### Calculated substitution energy and change in volume per atom for gallium-doped crystals

What follows are calculated substitution energy and change in volume per atom for 9 gallium-doped crystals. I did the calculations in VASP at the PBEsol level.

```
crystal      crystal structure                      defect  substitution energy (eV)  change in volume (%)
Zn3CdSeS3                  R3m  Ga-doped, cell of 32 atoms                     1.012                 -0.05
NbAl12                    Im-3  Ga-doped, cell of 26 atoms                    -0.039                 -0.14
Cr2CuSe4                spinel  Ga-doped, cell of 28 atoms                    -0.487                  2.20
TaSiC2                    P3m1  Ga-doped, cell of 36 atoms                     0.796                  0.97
Ti2ZnCdO6                   R3  Ga-doped, cell of 40 atoms                     0.425                 -0.29
AlInP2                   P-4m2  Ga-doped, cell of 32 atoms                     0.400                 -0.03
AlIn2Sb3                 I-4m2  Ga-doped, cell of 30 atoms                     0.029                 -0.03
Mg2Mn3AlSe8               R-3m  Ga-doped, cell of 28 atoms                     1.167                 -0.58
CO2                     P3_121  Ga-doped, cell of 27 atoms                    -0.891                 10.43
```

The spread in substitution energy is set by Ga-doped Mg2Mn3AlSe8, at 1.167 eV, and Ga-doped CO2, at -0.891 eV. I see a general trend: a higher substitution energy usually comes with a smaller change in volume per atom. Ga-doped TaSiC2 and Ga-doped NbAl12 don't fit the trend. Although Ga-doped TaSiC2 has the higher substitution energy (0.796 eV versus -0.039 eV), its change in volume per atom is larger: 0.97 % against -0.14 %. A further case is Ga-doped Zn3CdSeS3 compared with Ga-doped Ti2ZnCdO6. With 1.012 eV against 0.425 eV, Ga-doped Zn3CdSeS3 has a higher substitution energy, though its change in volume per atom is larger, at -0.05 % for Ga-doped Zn3CdSeS3 and -0.29 % for Ga-doped Ti2ZnCdO6. I treated the defects as neutral and took the pure elements as the source and sink of exchanged atoms.